# Zinc-doped crystals: distance to the site's neighbours and substitution energy

This page gathers distance to the site's neighbours and substitution energy for 13 zinc-doped crystals. None of these numbers are measured. They come from r2SCAN calculations run in the unnamed code.

| crystal | crystal structure | defect | mean distance to neighbours (Å) | substitution energy (eV) |
|---|---|---|---|---|
| CdGeAs2 | I-42d | Zn-doped, cell of 40 atoms | 2.498 | −0.18 |
| Cd5HgO6 | C2/m | Zn-doped, cell of 36 atoms | 2.225 | −0.11 |
| TiAl3 | Cu3Au type | Zn-doped, cell of 32 atoms | 2.788 | −0.10 |
| AlGaIn2Sb4 | P3m1 | Zn-doped, −2.4% biaxial strain in the (0001) plane, cell of 32 atoms | 2.610 | 0.02 |
| LiMg7 | P-6m2 | Zn-doped, +0.5% biaxial strain in the (0001) plane, cell of 24 atoms | 3.103 | 0.09 |
| Ga2InSbAs2 | Imm2 | Zn-doped, −1% biaxial strain in the (001) plane, cell of 30 atoms | 2.497 | 0.27 |
| In5AgSe4S4 | P-42m | Zn-doped, cell of 28 atoms | 2.416 | 0.47 |
| GaInSe2 | – | Zn-doped, sheet, cell of 32 atoms | 2.494 | 0.83 |
| GaIn5S6 | – | Zn-doped, sheet, cell of 36 atoms | 2.399 | 1.12 |
| AlFeCo2 | Heusler | Zn-doped, cell of 32 atoms | 2.461 | 1.49 |
| AlGa3O6 | R3 | Zn-doped, cell of 40 atoms | 2.063 | 3.20 |
| Sc2GaInO6 | R3 | Zn-doped, cell of 40 atoms | 2.089 | 3.22 |
| MgGa2O4 | Imma | Zn-doped, cell of 56 atoms | 1.954 | 3.43 |

The substitution energy ranges from −0.18 eV for Zn-doped CdGeAs2 up to 3.43 eV for Zn-doped MgGa2O4. If you compare pairs of crystals, the one with the higher substitution energy mostly has the smaller distance to the site's neighbours.

An example that breaks the pattern: Zn-doped Ga2InSbAs2 (substitution energy 0.27 eV, distance to the site's neighbours 2.497 Å) and Zn-doped Cd5HgO6 (substitution energy −0.11 eV, distance to the site's neighbours 2.225 Å). Although the substitution energy of Zn-doped Ga2InSbAs2 is higher, its distance to the site's neighbours is larger. Crystals that contain oxygen (4 of them) have a mean substitution energy of 2.44 eV, whereas the other crystals average 0.45 eV.

For the defect energies, atoms are exchanged with the pure elements, and the defects are neutral.